The minimum direct gap, ionisation energy and electron affinity below were calculated for 8 sheets that contain selenium with PBEsol, using GPAW. The structures used here were relaxed with r2SCAN+D3(BJ) in advance.

```
crystal             form  minimum direct gap (eV)  ionisation energy (eV)  electron affinity (eV)
HfSeS           5 layers                     0.56                     5.8                     5.2
Pt2SnSe4S2  single layer                     1.78                     6.0                     4.3
MoTeSe          4 layers                     1.20                     5.0                     4.5
Hf3SeS5         2 layers                     1.52                     6.2                     5.2
ZrPtSn2Se8      2 layers                     0.42                     5.8                     5.4
WMoSe3S         2 layers                     1.54                     4.9                     3.8
MoSe2           2 layers                     1.42                     5.2                     4.0
BiSbTeSe2   single layer                     1.17                     5.4                     4.6
```

A larger minimum direct gap tends to go with a smaller electron affinity. Compare Hf3SeS5 with MoTeSe. With 1.52 eV, Hf3SeS5 has the larger minimum direct gap (against 1.20 eV), yet its electron affinity of 5.2 eV is larger than the 4.5 eV of MoTeSe.